The table below lists 11 crystals of three elements with their Young's modulus and bulk modulus. All values were calculated with PET-OMAD-S in UPET.

| crystal | structure | Young's modulus (GPa) | bulk modulus (GPa) |
|---|---|---|---|
| VWN2 | Pmm2 | 465 | 337 |
| TiRu6Mo | P4/mmm | 313 | 272 |
| LiZnN | half-Heusler | 221 | 123 |
| ZrGeO4 | I-4m2 | 149 | 178 |
| Al3AsP2 | Imm2 | 102 | 78 |
| TiAl4Cu | I4/mmm | 97 | 81 |
| SrCd2P2 | P-3m1 | 89 | 61 |
| YPbS2 | P4/mmm | 65 | 75 |
| Ga5Bi3P2 | Imm2 | 64 | 50 |
| Zn3CdTe4 | P-43m | 57 | 47 |
| Rb2BrCl | P4/mmm | 20 | 15 |

In most cases, the crystal with the higher Young's modulus also has the higher bulk modulus. This does not hold for LiZnN and ZrGeO4. The Young's modulus of LiZnN is higher (221 GPa against 149 GPa), but its bulk modulus of 123 GPa is lower than the 178 GPa of ZrGeO4. The Young's modulus is highest for VWN2 (465 GPa) and lowest for Rb2BrCl (20 GPa).